**Crystals of space group P2_13 that contain silicon compared by linear thermal expansion coefficient at 300 K, Poisson's ratio, Young's modulus and elastic constant C44**

Here 6 crystals of space group P2_13 that contain silicon are set side by side by their linear thermal expansion coefficient at 300 K, Poisson's ratio, Young's modulus and elastic constant C44. Every value was computed with PET-OMAD-S using UPET 0.3.1.

| crystal | linear thermal expansion at 300 K (×10⁻⁶/K) | Poisson's ratio | Young's modulus (GPa) | C44 (GPa) |
|---|---|---|---|---|
| ReSi | 6.49 | 0.33 | 253.49 | 130 |
| PdSi | 14.98 | 0.40 | 98.73 | 38 |
| FeSi | 7.88 | 0.25 | 320.13 | 137 |
| OsSi | 4.43 | 0.35 | 174.64 | 138 |
| TcSi | 7.02 | 0.31 | 265.37 | 120 |
| CoSi | 8.82 | 0.27 | 305.84 | 123 |

The largest linear thermal expansion coefficient at 300 K in the table belongs to PdSi, at 14.98 ×10⁻⁶/K, while OsSi sits at the other end with 4.43 ×10⁻⁶/K. The linear thermal expansion coefficient at 300 K and the elastic constant C44 tend to pull in opposite directions: where the linear thermal expansion coefficient at 300 K is larger, the elastic constant C44 is usually lower. The trend does not always hold. FeSi has a larger linear thermal expansion coefficient at 300 K than ReSi (7.88 ×10⁻⁶/K against 6.49 ×10⁻⁶/K), yet its elastic constant C44 is higher: 137 GPa compared with 130 GPa.